**Calculated volume per atom and lattice parameter b for crystals of space group Pmmm that contain boron**

The table lists the volume per atom and lattice parameter b of 7 crystals of space group Pmmm that contain boron, calculated with PBE in Quantum ESPRESSO.

```
crystal  volume per atom (Å³)  b (Å)
TaInB4                  10.28  3.783
NbAlB4                   8.87  3.310
TaZnB4                   9.13  3.356
TaGaB4                   9.33  3.333
ZrAlB4                   9.44  3.423
TaAlB4                   8.85  3.321
HfAlB4                   9.29  3.402
```

No crystal in the table exceeds the volume per atom of TaInB4, 10.28 Å³, and none falls below that of TaAlB4, 8.85 Å³. Most crystals with a larger lattice parameter b also have a larger volume per atom, with some exceptions. TaZnB4 and TaGaB4 go against this. TaZnB4 has the larger lattice parameter b (3.356 Å against 3.333 Å), yet its volume per atom, 9.13 Å³, is smaller than that of TaGaB4, 9.33 Å³. Going down the group in the series TaAlB4 8.85 Å³, TaGaB4 9.33 Å³, TaInB4 10.28 Å³, the volume per atom rises at each step. The mean volume per atom is 9.11 Å³ among the 4 crystals that contain aluminium and 9.58 Å³ among the others.